## Results for nitrogen-doped crystals (gap between filled and empty levels and maximum atomic spin moment)

For this table I ran the unnamed code with r2SCAN+rVV10 on 7 nitrogen-doped crystals and took their gap between filled and empty levels and maximum atomic spin moment from the output. Before these calculations I had relaxed the crystal structures with r2SCAN.

| crystal | crystal structure | defect | gap between filled and empty levels (eV) | max. spin moment of an atom (μB) |
|---|---|---|---|---|
| Al2Ga2GeO8 | C2/m | N-doped, cell of 26 atoms | 2.1 | 0.64 |
| ZrO2 | Pca2_1 | N-doped, cell of 24 atoms | 1.6 | 0.65 |
| Lu2TaNbO8 | P2 | N-doped, cell of 24 atoms | 1.2 | 0.53 |
| In2O3 | Pbcn | N-doped, cell of 40 atoms | 1.2 | 0.67 |
| KAuS | Cmcm | N-doped, cell of 24 atoms | 1.1 | 0.56 |
| MgV2O6 | Amm2 | N-doped, cell of 36 atoms | 0.8 | 0.52 |
| NiMoO4 | P2/c | N-doped, cell of 24 atoms | 0.0 | 1.60 |

I looked for a trend between gap between filled and empty levels and maximum atomic spin moment, but the values look scattered. Of all the crystals here, N-doped Al2Ga2GeO8 has the largest gap between filled and empty levels, 2.1 eV, and N-doped NiMoO4 the smallest gap between filled and empty levels, 0.0 eV.